Gathered in the table are 8 point defects in crystals that contain oxygen, together with their maximum atomic spin moment and gap between filled and empty levels as calculated with VASP using PBE0. Before these calculations, all structures were relaxed using PBEsol.

```
crystal  crystal structure                                                                  defect  max. spin moment of an atom (μB)  gap between filled and empty levels (eV)
SnSiO4                  P2                                                                 8.33% N                             0.595                                       3.2
HfO2                P2_1/c                                                                 12.5% N                             0.512                                       2.4
LaAlO3                R-3c                                              Ta-doped, cell of 40 atoms                             1.398                                       2.2
ScAl3O6                 R3                                              Ge-doped, cell of 40 atoms                             0.353                                       2.1
NaFeO2            P4_12_12                                       Li interstitial, cell of 33 atoms                             4.006                                       1.8
Lu2O3                P-3m1    Pb-doped, −1.5% biaxial strain in the (0001) plane, cell of 30 atoms                             0.287                                       1.6
MnO                   R-3m  Mn vacancy, −3.6% biaxial strain in the (0001) plane, cell of 27 atoms                             4.501                                       0.0
KTaO3     cubic perovskite                                              As-doped, cell of 40 atoms                             0.420                                       0.0
```

The largest maximum atomic spin moment in the set belongs to the Mn vacancy in MnO (4.501 μB), and the smallest to Pb-doped Lu2O3 (0.287 μB). The maximum atomic spin moments do not follow the gaps between filled and empty levels in any recognisable way across these crystals.